Each row is one of 13 crystals that contain nitrogen. The columns give the volume per atom, elastic constant C11 and estimated Vickers hardness. These are calculated values, obtained with PET-OMAD-S in UPET 0.3.1.

\begin{tabular}{lrrrr}
\hline
crystal & structure & volume per atom (Å³) & C11 (GPa) & estimated Vickers hardness (GPa) \\
\hline
B2PN & P-4m2 & 8.7 & 439 & 28.35 \\
B3P2N & P3m1 & 9.7 & 359 & 21.81 \\
GaAlN2 & P3m1 & 10.9 & 347 & 16.04 \\
Al2GaIn2N5 & I-4m2 & 12.5 & 295 & 11.52 \\
Ga6AsPN4 & P3m1 & 14.2 & 187 & 8.98 \\
AlGaIn4N6 & P3m1 & 14.0 & 224 & 8.96 \\
GaIn2N3 & P3m1 & 14.1 & 231 & 8.94 \\
GaIn5N6 & P31m & 14.8 & 219 & 8.69 \\
GaIn3N4 & P-4m2 & 14.4 & 235 & 8.68 \\
Ge3Sn3N8 & R3 & 13.1 & 205 & 7.83 \\
Ga8SbP5N2 & R3m & 18.7 & 131 & 5.58 \\
In3As2N & I-4m2 & 23.3 & 123 & 4.32 \\
Ga2In4As3N3 & P3m1 & 19.6 & 109 & 3.77 \\
\hline
\end{tabular}

The elastic constant C11 is highest for B2PN and lowest for Ga2In4As3N3. The values are 439 GPa and 109 GPa. As a rule of thumb, a higher elastic constant C11 comes with a smaller volume per atom in this table. Some crystals do not follow it. GaIn3N4 is an exception. Its elastic constant C11 is higher than that of Ge3Sn3N8 (235 GPa against 205 GPa). Yet its volume per atom is larger: 14.4 Å³ against 13.1 Å³.